Results for crystals that contain oxygen: band gaps

The band gaps given here for 18 crystals that contain oxygen were obtained by calculation, with LDA as the method and GPAW 26.7.0 as the code. A prior relaxation with PBEsol provided the crystal structures on which these calculations are based. Unlike the other columns, the mean atomic mass comes from the formula of each crystal rather than from the calculations.

| crystal | structure | mean atomic mass (u) | band gap (eV) |
|---|---|---|---|
| Hf5As5O2 | C2/m | 108.25 | 0.00 |
| Sr2TaBiO6 | R-3 | 66.12 | 2.28 |
| La2WO6 | Ccce | 61.96 | 2.94 |
| Ba2CaWO6 | Fm-3m | 59.46 | 2.73 |
| SrW6O18 | P6/mmm | 59.15 | 0.00 |
| ZrWN2O2 | Pc | 55.85 | 0.83 |
| ZrHfO4 | Pmma | 55.62 | 4.22 |
| ZrHfO4 | Pmmm | 55.62 | 3.48 |
| W3MoO12 | P4 | 52.47 | 0.66 |
| W2MoO9 | Cmmm | 50.64 | 0.00 |
| BaCoO3 | P6_3/mmc | 48.85 | 0.00 |
| WMoO6 | P4/mmm | 46.97 | 0.00 |
| LaYGa2O6 | I-42m | 46.33 | 3.66 |
| MoTeO6 | P4/mbm | 39.94 | 0.23 |
| Ca2ZnMoO6 | I4/m | 33.75 | 2.11 |
| MgZnGeO4 | Imma | 32.33 | 1.99 |
| TiO2 | P4_12_12 | 26.62 | 3.13 |
| MgAlGaO4 | Imma | 26.43 | 3.98 |

Although the mean atomic mass of Ba2CaWO6 (59.46 u) is close to that of SrW6O18 (59.15 u), their band gap differs clearly, at 2.73 eV against 0.00 eV. The values for mean atomic mass and band gap appear unrelated in this table. If the crystals that contain molybdenum are taken separately, their 5 values of band gap average 0.60 eV, whereas the others average 2.25 eV.